Calculated band gap and lattice parameter c for crystals of space group Cc that contain sulfur

Below are 12 crystals of space group Cc that contain sulfur. Their band gap and lattice parameter c come from HSE06 calculations carried out in VASP. The mean atomic mass is not a result of the calculations. It follows from the formula.

| crystal | mean atomic mass (u) | band gap (eV) | c (Å) |
|---|---|---|---|
| Ga2TeSeS | 76 | 2.8 | 7.2278 |
| Cu2GeS3 | 49 | 1.4 | 6.4416 |
| CdAg2SnTe3S | 108 | 0.6 | 8.9667 |
| Ga2S3 | 47 | 3.0 | 7.0580 |
| Ba2SO | 81 | 3.7 | 7.9487 |
| Al2TeSeS | 59 | 3.5 | 7.1881 |
| In2S3 | 65 | 2.7 | 7.4326 |
| GaInS3 | 56 | 2.5 | 7.2798 |
| InCuTeS | 85 | 1.1 | 7.2589 |
| Ag2HgSnTe3S | 119 | 0.3 | 9.0062 |
| Cu2SiS3 | 42 | 2.6 | 6.2821 |
| AlGaTeS2 | 58 | 3.0 | 7.1454 |

Ag2HgSnTe3S has the largest lattice parameter c in the table, 9.0062 Å, and Cu2SiS3 the smallest, 6.2821 Å. A higher mean atomic mass tends to go with a larger lattice parameter c in this table. Ga2TeSeS and GaInS3 go against this tendency: Ga2TeSeS has the higher mean atomic mass (76 u against 56 u), yet its lattice parameter c, 7.2278 Å, is smaller than that of GaInS3, 7.2798 Å. A mean lattice parameter c of 6.6609 Å holds for the 3 crystals that contain copper, against 7.6948 Å for the rest.

Not all of these crystals have been made, and calculations like these cannot show whether they can be.